Table of densities of states near the Fermi level, crystals of space group P6_3/mmc that contain carbon

This table covers 13 crystals of space group P6_3/mmc that contain carbon. The columns give densities of states near the Fermi level, calculated with PBE in Quantum ESPRESSO 7.5. Before these calculations, the structures had been relaxed with PBEsol. The mean atomic mass is not a calculated result. It follows from the formula.

\begin{tabular}{lrr}
\hline
crystal & DOS within 0.2 eV of the Fermi level (states/eV per atom) & mean atomic mass (u) \\
\hline
ScReC2 & 0.05 & 64 \\
HfC & 0.09 & 95 \\
TiC & 0.13 & 30 \\
Zr2CS & 0.20 & 57 \\
Ti2CS & 0.25 & 35 \\
Ti2InC & 0.30 & 56 \\
MoC & 0.34 & 54 \\
Ti2AlC & 0.34 & 34 \\
Ti2GeC & 0.39 & 45 \\
Nb2AlC & 0.40 & 56 \\
ScCrC2 & 0.46 & 30 \\
Zr2TiC & 0.62 & 61 \\
Zr2AgC & 0.82 & 76 \\
\hline
\end{tabular}

In this table, the density of states near the Fermi level does not follow the mean atomic mass in any clear way. For the 3 crystals that contain zirconium, the density of states near the Fermi level averages 0.55 states/eV per atom. For the remaining crystals it averages 0.28 states/eV per atom. The density of states near the Fermi level is highest for Zr2AgC (0.82 states/eV per atom) and lowest for ScReC2 (0.05 states/eV per atom).